### Crystals of space group R3m: formation energy and density

For 9 crystals of space group R3m, the table gives the formation energy and density calculated with SevenNet-l3i5+D3(BJ) in SevenNet.

| crystal | formation energy (eV/atom) | density (g/cm³) |
|---|---|---|
| Cd3Hg4Se3S4 | −0.3742 | 6.6 |
| InSbTeSe2 | −0.3257 | 6.4 |
| GaSbTeSe2 | −0.2824 | 6.4 |
| AlSbTeSe2 | −0.4061 | 5.8 |
| In5As3P2 | −0.1756 | 5.2 |
| Ga3In2As4P | −0.2514 | 5.2 |
| MgZn4O5 | −1.6941 | 5.0 |
| ScGaO3 | −2.5063 | 4.6 |
| SiC | −0.3158 | 3.2 |

For this set of crystals, formation energy and density vary without any clear connection. The series AlSbTeSe2 −0.4061 eV/atom, GaSbTeSe2 −0.2824 eV/atom, InSbTeSe2 −0.3257 eV/atom changes one element down a group, yet the formation energy does not move steadily either way. Some of these crystals exist only on paper, and calculations like these cannot show whether all of them can be made.